For 9 crystals of space group P-6m2 that contain carbon, the mean nearest-neighbour distance, longitudinal speed of sound and transverse speed of sound were calculated with MACE-MPA-0 using MACE 0.3.16, and the results are collected in the table below.

| crystal | mean nearest-neighbour distance (Å) | longitudinal speed of sound (km/s) | transverse speed of sound (km/s) |
|---|---|---|---|
| HfTiWC | 2.371 | 4.70 | 2.2 |
| In2CO | 2.275 | 4.50 | 2.1 |
| TaNb2CN2 | 2.227 | 6.88 | 3.4 |
| TiNb4C2N3 | 2.226 | 8.22 | 3.9 |
| HfTiCN | 2.209 | 6.69 | 3.8 |
| TiCrAlC | 2.204 | 8.04 | 4.7 |
| Nb2VCN2 | 2.173 | 7.61 | 3.8 |
| Mn4AlGaC2 | 2.120 | 6.02 | 3.6 |
| TaVC2 | 2.079 | 7.35 | 4.1 |

In terms of mean nearest-neighbour distance, HfTiWC (2.371 Å) and TaVC2 (2.079 Å) mark the two ends of the range. On balance, a higher transverse speed of sound goes with a smaller mean nearest-neighbour distance in this set. One departure from the trend involves TiNb4C2N3 and Mn4AlGaC2. The transverse speed of sound is 3.9 km/s for TiNb4C2N3 and 3.6 km/s for Mn4AlGaC2, whereas the mean nearest-neighbour distance is 2.226 Å and 2.120 Å respectively, so the mean nearest-neighbour distance of TiNb4C2N3 is larger despite its higher transverse speed of sound.